What follows is a table of 7 crystals of space group P-62m that contain boron. For each, the density, density of states at the Fermi level and lattice parameter a come from calculations with PBE, carried out in the unnamed plane-wave code.

| crystal | density (g/cm³) | DOS at the Fermi level (states/eV per atom) | a (Å) |
|---|---|---|---|
| Ni6Si2B | 7.482 | 0.457 | 6.1313 |
| Ga2Ni6B | 8.438 | 0.674 | 6.4214 |
| Ni6Sn2B | 8.723 | 0.512 | 6.5419 |
| Ni6Pb2B | 10.491 | 0.545 | 6.6659 |
| Ti6Si2B | 4.444 | 0.607 | 6.7895 |
| Ta6Si2B | 13.665 | 0.978 | 6.9355 |
| Mg6Si2B | 2.203 | 0.206 | 7.0660 |

No crystal here exceeds Mg6Si2B in lattice parameter a, which reaches 7.0660 Å, and none falls below Ni6Si2B, at 6.1313 Å. There is no evident pattern connecting the lattice parameter a with the density among these crystals. On average, the lattice parameter a is 6.4401 Å for the 4 crystals that contain nickel and 6.9303 Å for the remaining ones.